Calculated values of maximum zone-centre phonon frequency without LO shift, product of resistivity and mean free path and Debye temperature for 7 crystals of two elements follow. All runs used PBEsol in the unnamed plane-wave code.

| crystal | max. phonon at Γ, no LO shift (cm⁻¹) | resistivity × mean free path (×10⁻¹⁶ Ω m²) | elastic Debye temperature (K) |
|---|---|---|---|
| Pt4Mo (I4/m) | 177.00 | 11.9 | 346.26 |
| YCu (CsCl type) | 146.28 | 11.2 | 300.60 |
| In2Rh (P4/mmm) | 214.29 | 10.9 | 282.33 |
| AgSn3 (P-6m2) | 128.74 | 9.6 | 125.43 |
| V3Mo2 (R-3m) | 276.92 | 7.4 | 422.77 |
| CuRu5 (P-6m2) | 273.90 | 6.0 | 501.93 |
| Nb2Mo (P-3m1) | 209.43 | 5.6 | 323.53 |

The highest Debye temperature belongs to CuRu5, the lowest to AgSn3. Crystals with a higher Debye temperature mostly have a higher maximum zone-centre phonon frequency without LO shift. One exception: Pt4Mo has a higher Debye temperature than In2Rh (346.26 K against 282.33 K), while its maximum zone-centre phonon frequency without LO shift is lower (177.00 cm⁻¹ against 214.29 cm⁻¹).